## Crystals that contain potassium, computed density and mean nearest-neighbour distance

The table lists the density and mean nearest-neighbour distance of 13 crystals that contain potassium, calculated with r2SCAN in VASP 6.6.1.

\begin{tabular}{lrrr}
\hline
crystal & structure & density (g/cm³) & mean nearest-neighbour distance (Å) \\
\hline
CsK2Bi & Heusler & 4.11 & 3.8069 \\
KBaGeO3F & P-6m2 & 3.53 & 2.0925 \\
KTaS3 & cubic perovskite & 4.63 & 2.6212 \\
CsKY2Cd2N4 & I-42m & 4.41 & 2.4581 \\
K3SbO4 & P-43n & 3.06 & 2.1867 \\
RbKS3 & Cmc2\_1 & 2.55 & 2.5440 \\
K3Ta3B2O12 & P-62m & 5.52 & 1.8423 \\
KMgF3 & cubic perovskite & 3.19 & 2.1500 \\
KNa3Ag8S6 & Cm & 5.12 & 2.6112 \\
K2IBrO6 & R3m & 3.65 & 1.9751 \\
CsK3F4 & Pm-3m & 3.15 & 2.7802 \\
KSrZrNbO6 & F-43m & 4.98 & 2.1770 \\
K2AgSbI6 & Fm-3m & 4.17 & 3.2221 \\
\hline
\end{tabular}

K3Ta3B2O12 sits at the bottom in mean nearest-neighbour distance with 1.8423 Å. CsK2Bi sits at the top with 3.8069 Å. No clear relation between the density and the mean nearest-neighbour distance is seen in this table.